Calculations with LDA in SIESTA give the density of states near the Fermi level and work function of the 11 films with (100) faces listed in the table below. The geometry of each crystal comes from an earlier relaxation with PBEsol, which is a different method from the one used here.

```
crystal          crystal structure                    film  DOS within 0.2 eV of the Fermi level (states/eV per atom)  work function (eV)
TiGeSb(100)                 P4/nmm                   3.7 Å                                                       0.89                4.41
W2Mo5(100)                    C2/m                  14.0 Å                                                       0.74                3.99
AlGaNi4Re2(100)               C2/m                  10.6 Å                                                       1.21                4.72
WMo(100)                      Cmmm                   9.4 Å                                                       0.98                3.80
Al4Ag(100)                    C2/m                   4.1 Å                                                       0.39                3.94
CoPtSiGe(100)                 P2_1                   4.8 Å                                                       0.77                4.99
Ta2W(100)                     Fmmm                   4.8 Å                                                       0.83                3.39
NiGe(100)                     Pnma                   8.0 Å                                                       0.57                4.74
NiPd(100)                     C2/m                  12.8 Å                                                       1.69                5.34
Ir2Ru3B10(100)                   –  7 Å, Ir at the surface                                                       0.31                5.38
IrO2(100)                   rutile                  11.2 Å                                                       0.78                6.38
```

The largest work function in the table belongs to IrO2(100) (6.38 eV), the smallest to Ta2W(100) (3.39 eV). For the crystals at hand, the work function does not follow the density of states near the Fermi level in any recognisable way.